The table below lists the surface energy and mean nearest-neighbour distance of 8 films that contain arsenic, all calculated with PET-OMAD-S in UPET.

```
crystal            crystal structure    film  surface energy (J/m²)  mean nearest-neighbour distance (Å)
GaIn2SbAs2(11-20)               P3m1   8.6 Å                   0.41                                 2.58
InAs(110)                zinc blende   8.6 Å                   0.52                                 2.62
In3As2N(100)                    Imm2   8.0 Å                   0.55                                 2.29
AlGa4As5(100)                   Imm2   4.0 Å                   0.58                                 2.41
AlInAs2(11-20)                   R3m   6.2 Å                   0.63                                 2.51
Al2AsP(100)                   Pmn2_1   9.8 Å                   0.81                                 2.36
Ga2InAsP2(010)                  Imm2  18.0 Å                   0.82                                 2.40
BAs(110)                 zinc blende   8.5 Å                   1.62                                 2.03
```

BAs(110) has the highest surface energy in the table (1.62 J/m²), and GaIn2SbAs2(11-20) has the lowest surface energy (0.41 J/m²). Broadly, the crystals with a higher surface energy are the ones with a smaller mean nearest-neighbour distance, though there are exceptions. One exception is AlInAs2(11-20) compared with In3As2N(100): the surface energy of AlInAs2(11-20) is higher (0.63 J/m² against 0.55 J/m²), but its mean nearest-neighbour distance is larger, at 2.51 Å against 2.29 Å. Averaged over the 5 crystals that contain indium, the surface energy is 0.59 J/m², compared with 1.00 J/m² for the others.